# Volume per atom and density for crystals that contain yttrium

Calculations with LDA in VASP 6.6.1 gave the volume per atom and density shown here. The set covers 11 crystals that contain yttrium. Mean atomic mass is a property of the formula, not an output of the calculations.

```
crystal     structure  mean atomic mass (u)  volume per atom (Å³)  density (g/cm³)
YPt3       Cu3Au type                   169                 16.43             17.0
YTl         rock salt                   147                 28.52              8.5
LuY            P4/mmm                   132                 27.44              8.0
YZn2      cubic Laves                    73                 17.59              6.9
YN          rock salt                    51                 14.00              6.1
YZn         CsCl type                    77                 21.03              6.1
YZn         rock salt                    77                 23.87              5.4
YSb       zinc blende                   105                 39.28              4.5
YB6             Pm-3m                    22                  9.44              3.9
Ca3Y       Cu3Au type                    52                 35.63              2.4
RbK2YCl6        Fm-3m                    47                 33.54              2.3
```

A higher density usually goes with a higher mean atomic mass in this table. YZn2 goes against this. Its density is higher than that of YSb (6.9 g/cm³ against 4.5 g/cm³). Yet its mean atomic mass is lower (73 u against 105 u). Density equals mean atomic mass divided by volume per atom. YSb has heavier atoms than YZn2. But they take more room, 39.28 Å³ per atom against 17.59 Å³. So YSb is less dense. Of all entries, YPt3 shows the highest density, 17.0 g/cm³. At the other end is RbK2YCl6, with 2.3 g/cm³.